### Computed density and effective hole mass across crystals of space group I4/mmm that contain oxygen

So far, 9 crystals of space group I4/mmm that contain oxygen have been calculated with r2SCAN in the unnamed code, and their density and effective hole mass are listed in the table.

| crystal | density (g/cm³) | hole mass (mₑ) |
|---|---|---|
| Ba4ZrHf2PbO12 | 7.777 | 1.8 |
| Li2La2Si3O10 | 5.056 | 1.3 |
| Sr4Hf3O10 | 7.055 | 1.4 |
| Sr3Ti2O7 | 5.045 | 1.4 |
| Zr2Pb3O7 | 8.369 | 0.6 |
| K2La2Si3O10 | 5.084 | 1.3 |
| CaO2 | 3.327 | 2.0 |
| Mg3In2O5F2 | 4.447 | 0.8 |
| La2Ag2Si3O10 | 6.516 | 2.0 |

Across these crystals, density does not follow effective hole mass in any obvious way. Among these crystals, Zr2Pb3O7 has the highest density (8.369 g/cm³) and CaO2 the lowest (3.327 g/cm³).